The degree of spin polarisation near the Fermi level and volume per atom of crystals of space group R-3

Using Quantum ESPRESSO at the PBEsol level, we obtain the degree of spin polarisation near the Fermi level and volume per atom for 6 crystals of space group R-3. The table below summarizes them.

| crystal | degree of spin polarisation (%) | volume per atom (Å³) |
|---|---|---|
| CoNiO3 | 75.53 | 8.585 |
| VMnB2O6 | 100.00 | 8.949 |
| La2CrNiO6 | 99.94 | 11.360 |
| TiFeO3 | 100.00 | 10.107 |
| La2CdMoO6 | 99.97 | 13.671 |
| TiCoO3 | 100.00 | 9.921 |

The volume per atom does not follow the degree of spin polarisation near the Fermi level in any evident way here. For VMnB2O6 the degree of spin polarisation near the Fermi level is 100.00 %, for La2CrNiO6 it is 99.94 %, almost the same. The volume per atom, in contrast, differs clearly: 8.949 Å³ and 11.360 Å³.